**Computed shear modulus, elastic constant C11 and elastic constant C12 across crystals of four elements**

I run PET-OMAD-S calculations in UPET 0.3.1 for 11 crystals of four elements, and the table shows the resulting shear modulus, elastic constant C11 and elastic constant C12.

| crystal | shear modulus (GPa) | C11 (GPa) | C12 (GPa) |
|---|---|---|---|
| Na2Zn2SiSe (P4mm) | 11.7 | 83 | 8.23 |
| Cs2SnPbI6 (P4/m) | 6.4 | 21 | 15.31 |
| GaIn4SbAs4 (I-4m2) | 24.0 | 89 | 25.90 |
| Nb2Ge2SnC (I-4m2) | 20.0 | 96 | 46.29 |
| AlGa2In2P5 (R3m) | 36.4 | 127 | 47.74 |
| Li2AlGa2As (P3m1) | 25.1 | 92 | 48.69 |
| Zn2GeSnP4 (I-4) | 40.9 | 111 | 57.26 |
| Y4Pd4SiBi (P4/m) | 29.3 | 126 | 69.93 |
| Ga2In3AsN6 (P3m1) | 45.6 | 200 | 131.28 |
| ZrVWC3 (P3m1) | 170.9 | 502 | 165.65 |
| SrScB4C4 (P4/m) | 102.5 | 471 | 203.43 |

As a rule, though not a strict one, a crystal with a higher elastic constant C11 also has a higher shear modulus. Against this tendency, Nb2Ge2SnC has a higher elastic constant C11 than GaIn4SbAs4 (96 GPa against 89 GPa) and yet a lower shear modulus (20.0 GPa against 24.0 GPa). ZrVWC3 has the highest shear modulus in the table, 170.9 GPa, and Cs2SnPbI6 the lowest, 6.4 GPa.

The calculations do not tell us whether every one of these crystals can be made, and some are known only on paper.